Below are the gap between filled and empty levels, defect formation energy and maximum shift of a host atom of 9 point defects in crystals that contain selenium. The calculations used PBE+D3(BJ) as implemented in VASP.

| crystal | crystal structure | defect | gap between filled and empty levels (eV) | defect formation energy (eV) | max. shift of a host atom (Å) |
|---|---|---|---|---|---|
| WMoSe2S2 | P-6m2 | Se vacancy, −1.5% biaxial strain in the (0001) plane, cell of 23 atoms | 0.380 | 2.600 | 0.1 |
| Mo2Se3S | P-6m2 | Se vacancy (site 1 of 3), cell of 35 atoms | 0.375 | 2.929 | 0.0 |
| InSe | P-6m2 | Se vacancy (site 2 of 2), cell of 31 atoms | 0.326 | 2.342 | 0.3 |
| Ga2In2Se3S | P3m1 | S vacancy, cell of 31 atoms | 0.192 | 3.384 | 0.1 |
| GaIn5Te2Se4 | P3m1 | Se-on-Te antisite (site 2 of 2), cell of 36 atoms | 0.121 | −0.560 | 0.1 |
| ZrHf2Se3S3 | P3m1 | Cu interstitial, cell of 37 atoms | 0.000 | 0.352 | 0.2 |
| Mo4Se7S | Cm | Mo vacancy (site 4 of 4), cell of 23 atoms | 0.000 | 5.035 | 0.5 |
| W4Se7S | P3m1 | S-on-W antisite (site 2 of 4), cell of 36 atoms | 0.000 | 4.678 | 0.1 |
| ZnSe | zinc blende | Li interstitial, cell of 33 atoms | 0.000 | 0.481 | 0.1 |

The defect formation energy is highest for the Mo vacancy in Mo4Se7S, at 5.035 eV, and lowest for the Se-on-Te antisite in GaIn5Te2Se4, at −0.560 eV. Knowing the maximum shift of a host atom of a crystal in this table tells little about its defect formation energy. The mean defect formation energy is 3.163 eV among the 6 crystals that contain sulfur and 0.754 eV among the rest. Defect energies are given for neutral defects, with atoms exchanged with the pure elements.